Maximum gap near the Fermi level and distance to the site's neighbours in point defects in crystals that contain sulfur

The table below lists the maximum gap near the Fermi level and distance to the site's neighbours of 7 point defects in crystals that contain sulfur, all of which I calculated with r2SCAN in the unnamed code.

```
crystal     crystal structure                      defect  max. gap near the Fermi level (eV)  mean distance to neighbours (Å)
Zn6TeSe3S2                 P2   N-doped, cell of 24 atoms                               0.763                            1.984
ZnAg2SiS4                  Pc  As-doped, cell of 32 atoms                               1.420                            2.468
Zn5HgSeS5                P3m1  Te-doped, cell of 48 atoms                               1.413                            2.564
ZnHgS2                   P3m1  Cl-doped, cell of 36 atoms                               0.532                            2.795
CsCrS2                   R-3m   P-doped, cell of 28 atoms                               0.751                            2.402
GaInS2                      –             11.1% Ge, sheet                               1.280                            2.536
Ag2GeS3                Cmc2_1  In-doped, cell of 36 atoms                               0.901                            2.472
```

I find no clear connection between distance to the site's neighbours and maximum gap near the Fermi level among these crystals. No crystal here exceeds the maximum gap near the Fermi level of As-doped ZnAg2SiS4, which is 1.420 eV, and none falls below that of Cl-doped ZnHgS2, which is 0.532 eV.